This table covers 9 films that contain scandium. For each, it gives the band gap, electron affinity and ionisation energy. We calculated them with HSE06 in VASP. A separate relaxation with PBEsol gave the crystal structures used here.

| crystal | crystal structure | film | band gap (eV) | electron affinity (eV) | ionisation energy (eV) |
|---|---|---|---|---|---|
| Sc2O3(0001) | P-3m1 | 5.5 Å | 5.662 | 2.444 | 8.11 |
| YSc2InN4(100) | I4/mmm | 11.6 Å | 2.017 | 2.279 | 4.30 |
| YScAlN3(11-20) | P3m1 | 8.0 Å | 1.709 | 1.978 | 3.69 |
| Sc2GeS4(100) | I-4m2 | 7.8 Å | 1.395 | 3.577 | 4.97 |
| ScInS2(11-20) | – | 7 Å, S at the surface | 1.410 | 3.806 | 5.22 |
| Sc2Al5N7(110) | – | 11 Å, Sc at the surface | 2.356 | 1.702 | 4.06 |
| ScAgS2(11-20) | R3m | 3.7 Å | 3.058 | 3.375 | 6.43 |
| Sc5AlN6(10-10) | P31m | 5.4 Å | 1.782 | 1.783 | 3.56 |
| ScInN2(11-20) | P3m1 | 7.1 Å | 2.346 | 2.887 | 5.23 |

The smallest electron affinity belongs to Sc2Al5N7(110) (1.702 eV). The largest belongs to ScInS2(11-20) (3.806 eV). The electron affinity tends to follow the ionisation energy. When the ionisation energy is higher, the electron affinity is mostly larger. An exception is Sc2O3(0001). Its ionisation energy of 8.11 eV is higher than the 4.97 eV of Sc2GeS4(100). Its electron affinity of 2.444 eV is smaller than the 3.577 eV of Sc2GeS4(100). ScAgS2(11-20) and ScInS2(11-20) also break the trend. ScAgS2(11-20) has the higher ionisation energy, 6.43 eV compared with 5.22 eV. But its electron affinity, 3.375 eV, is smaller than the 3.806 eV of ScInS2(11-20).